**A table of density and lattice parameter a for crystals of space group F-43m that contain arsenic**

Here we have calculated the density and lattice parameter a for 7 crystals of space group F-43m that contain arsenic, using PET-MAD-S 1.6 as the method and UPET 0.3.1 as the program, and collected the results in a table. The mean atomic mass is listed only for comparison, since it can be found from the formula without any calculation.

| crystal | density (g/cm³) | a (Å) | mean atomic mass (u) |
|---|---|---|---|
| Ga2SbAs | 5.397 | 11.83 | 84.0 |
| Al2AsP | 3.058 | 11.16 | 40.0 |
| AlInAs2 | 4.734 | 11.78 | 72.9 |
| BaSrNiAsO6 | 6.489 | 7.75 | 45.5 |
| GaAlAs2 | 4.473 | 11.36 | 61.6 |
| Ga2AsP | 4.738 | 11.12 | 61.3 |
| Ga2AsN | 5.573 | 10.29 | 57.1 |

As a rule of thumb for this table, a larger lattice parameter a mostly comes with a higher mean atomic mass, even if not every pair of crystals follows it. The comparison of Al2AsP with Ga2AsN goes against the trend. Although Al2AsP has the larger lattice parameter a of the two, 11.16 Å rather than 10.29 Å, its mean atomic mass is lower: 40.0 u against 57.1 u. Of all the crystals listed, Ga2SbAs has the largest lattice parameter a (11.83 Å) and BaSrNiAsO6 the smallest (7.75 Å). Averaged over the 3 crystals that contain aluminium, the lattice parameter a is 11.43 Å. For all the other crystals, the average is 10.25 Å.